### The band gap and effective hole mass of crystals of four elements

This table gives calculated values of the band gap and effective hole mass for 10 crystals of four elements. The calculations were carried out with AM05 in VASP. Structural relaxation was done separately, with r2SCAN, before the properties were calculated.

| crystal | structure | band gap (eV) | hole mass (mₑ) |
|---|---|---|---|
| MgCd5Te4Se2 | P3m1 | 0.454 | 0.22 |
| Na4Mg4Sb3P | Cm | 0.503 | 0.26 |
| Ga5AsP3N | Imm2 | 0.511 | 0.16 |
| AlInBP3 | Cm | 0.574 | 0.27 |
| Zn2Ge2SbP3 | C2 | 0.674 | 0.15 |
| NaLiNb2Se6 | Amm2 | 0.695 | 0.76 |
| AlCdNO | Pmc2_1 | 0.806 | 1.04 |
| TaNbV2O10 | Pm | 1.658 | 2.43 |
| CaAlNO | Pmc2_1 | 1.889 | 1.20 |
| TiGeN2O | Cc | 2.570 | 1.86 |

The largest band gap in the table belongs to TiGeN2O (2.570 eV), while MgCd5Te4Se2 has the smallest (0.454 eV). Crystals with a larger band gap tend to have a larger effective hole mass as well, although the relation is not strict.

Not every pair follows this rule. With 0.674 eV against 0.503 eV, Zn2Ge2SbP3 has a larger band gap than Na4Mg4Sb3P, but its effective hole mass is smaller: 0.15 mₑ compared with 0.26 mₑ. Of the crystals listed, 4 contain oxygen. Their mean band gap is 1.731 eV, while the mean for all others is 0.569 eV.